Calculated density and mean nearest-neighbour distance for crystals that contain tungsten

This table holds the calculated density and mean nearest-neighbour distance of 17 crystals that contain tungsten. The calculations were done in MACE 0.3.16 at the MACE-MPA-0 level. The mean atomic mass is taken from the formula of each crystal rather than from the calculations.

| crystal | density (g/cm³) | mean nearest-neighbour distance (Å) | mean atomic mass (u) |
|---|---|---|---|
| WMoO6 (Imma) | 5.355 | 1.85 | 47 |
| Ir2RuWO8 (Pmmm) | 9.712 | 2.00 | 66 |
| Li2WPbO6 (P4/m) | 6.622 | 2.05 | 50 |
| WGeO4 (P4/mmm) | 8.769 | 2.14 | 53 |
| WMo7N8 (P-6m2) | 10.106 | 2.16 | 60 |
| W2MoS6O3 (Cmmm) | 4.225 | 2.16 | 59 |
| Ti2NbW3N6 (P3m1) | 11.300 | 2.17 | 69 |
| TaWB2 (R-3m) | 13.781 | 2.25 | 97 |
| Fe3RuW2 (Ama2) | 13.706 | 2.48 | 106 |
| CoAgW2 (Pmmm) | 15.104 | 2.61 | 134 |
| Ta2VWSi6Ge2 (I4mm) | 8.790 | 2.62 | 76 |
| Ti2WGe6 (C222) | 8.366 | 2.65 | 79 |
| WMo7 (Im-3m) | 11.305 | 2.73 | 107 |
| W7Mo (Im-3m) | 17.982 | 2.75 | 173 |
| Ir3W (Cu3Au type) | 21.519 | 2.75 | 190 |
| Nb3W2Mo (P3m1) | 12.124 | 2.79 | 124 |
| ZrHfNb2W2 (Pmma) | 11.819 | 2.88 | 137 |

On the whole, a higher mean atomic mass tends to come with a larger mean nearest-neighbour distance. Ir2RuWO8 and WGeO4 go against this tendency. With a mean atomic mass of 66 u, Ir2RuWO8 is above WGeO4 (53 u), while the mean nearest-neighbour distance of Ir2RuWO8, 2.00 Å, is smaller than that of WGeO4, 2.14 Å. The largest mean nearest-neighbour distance in the table belongs to ZrHfNb2W2, with 2.88 Å, and the smallest to WMoO6, with 1.85 Å.